### Computed values for crystals that contain lead: band gaps

The table below lists the calculated band gaps of 9 crystals that contain lead, obtained with LDA in Elk. The structures used here come from a prior relaxation with PBE. The mean atomic mass is not a calculated result but follows directly from the chemical formula. The band gaps here come from LDA, which usually gives smaller values than are measured.

```
crystal       structure  band gap (eV)  mean atomic mass (u)
Li2InPb         Heusler          0.000                 83.97
Mg2Pb      antifluorite          0.000                 85.27
YPbPTe           P4/mmm          0.000                113.67
PbSe          rock salt          0.324                143.09
CdPbSe2            R-3m          0.338                119.39
PbS           rock salt          0.353                119.63
PbTe          rock salt          0.743                167.40
HfTiPb2O6        P4/mmm          1.631                 73.68
PbF2           fluorite          4.256                 81.73
```

The series PbS 0.353 eV, PbSe 0.324 eV, PbTe 0.743 eV shows no steady trend in the band gap as one element moves down its group. The band gap does not follow the mean atomic mass in any clear way across this set.